Using PBEsol as implemented in the unnamed plane-wave code, the work function, surface energy and mean nearest-neighbour distance were calculated for 6 films with (010) faces that contain copper. The results are shown below.

| crystal | crystal structure | film | work function (eV) | surface energy (J/m²) | mean nearest-neighbour distance (Å) |
|---|---|---|---|---|---|
| Cu2GeTe3(010) | Imm2 | 6.3 Å | 4.76 | 0.395 | 2.4985 |
| Cu2SiSe3(010) | Cc | 5.8 Å | 5.30 | 0.311 | 2.3079 |
| Cu4Pd(010) | I4/m | 7.3 Å | 4.73 | 1.822 | 2.5044 |
| AlCu3(010) | P2_1/m | 8.1 Å | 4.46 | 1.738 | 2.4481 |
| CuWO4(010) | P2/c | 11.0 Å | 7.44 | 0.887 | 1.8457 |
| Al5Cu4Ag(010) | Cm | 8.2 Å | 4.70 | 1.357 | 2.4829 |

Crystals with a larger work function mostly have a lower surface energy. Check Cu4Pd(010) and AlCu3(010) for yourself. Cu4Pd(010) has the larger work function (4.73 eV, against 4.46 eV for AlCu3(010)), yet its surface energy (1.822 J/m²) is higher than that of AlCu3(010) (1.738 J/m²). Of the crystals in the table, Cu4Pd(010) has the highest surface energy, 1.822 J/m², and Cu2SiSe3(010) the lowest, 0.311 J/m².